The table below lists the work function, mean nearest-neighbour distance and surface energy of 9 films that contain iridium, all calculated with PBEsol in VASP 6.6.1.

```
crystal	crystal structure	film	work function (eV)	mean nearest-neighbour distance (Å)	surface energy (J/m²)
IrWO5(010)	Amm2	5.9 Å	5.35	1.885	1.0
Al2CuIr(110)	P4/mmm	8.4 Å	4.85	2.528	1.6
BaIr2B2(101)	I4/mmm	11.1 Å	4.42	2.263	1.7
IrGe(001)	Pnma	9.4 Å	4.64	2.456	1.7
IrRuO4(100)	P-42_1m	4.5 Å	5.84	1.911	1.9
Pd3Ir2(001)	Immm	13.6 Å	4.99	2.661	2.1
Pd2Ir(010)	Cmmm	17.4 Å	5.47	2.676	2.8
IrW(100)	Pmma	4.4 Å	5.02	2.582	2.9
PtIr4(110)	I4/m	8.6 Å	5.26	2.626	3.4
```

If the crystals are compared in pairs, the one with the higher surface energy mostly has the larger mean nearest-neighbour distance too. IrRuO4(100) and Al2CuIr(110) show that the rule can fail. The surface energy is higher for IrRuO4(100) (1.9 J/m²) than for Al2CuIr(110) (1.6 J/m²), whereas the mean nearest-neighbour distance is smaller for IrRuO4(100) (1.911 Å) than for Al2CuIr(110) (2.528 Å). One more exception involves IrW(100) and Pd3Ir2(001). If we compare the two, the surface energy of IrW(100) is higher, 2.9 J/m² against 2.1 J/m². Its mean nearest-neighbour distance, however, is smaller: 2.582 Å for IrW(100) and 2.661 Å for Pd3Ir2(001).